Computed heat capacity at 300 K and band gap for crystals that contain selenium

The heat capacity at 300 K and band gap of 8 crystals that contain selenium were computed with PBEsol. Quantum ESPRESSO was used for all runs, and the table shows the results.

| crystal | isobaric heat capacity at 300 K (J/(K·mol of atoms)) | band gap (eV) |
|---|---|---|
| ZrSiSe (P4/nmm) | 22.82 | 0.0 |
| HfSe (WC type) | 23.88 | 0.0 |
| VSe (WC type) | 23.49 | 0.0 |
| TiSe (WC type) | 23.07 | 0.0 |
| Cd2TeSe (Cm) | 24.25 | 0.4 |
| Al2Se3 (R-3c) | 23.21 | 1.2 |
| SiSe2 (P4_12_12) | 22.60 | 1.3 |
| MgZn2Se3 (P3m1) | 23.48 | 1.4 |

The heat capacity at 300 K of VSe is 23.49 J/(K·mol of atoms), close to the 23.48 J/(K·mol of atoms) of MgZn2Se3. The band gap, however, is 0.0 eV for VSe and 1.4 eV for MgZn2Se3. The band gap does not follow the heat capacity at 300 K in any clear way here. Measured band gaps are usually larger than those calculated with PBEsol.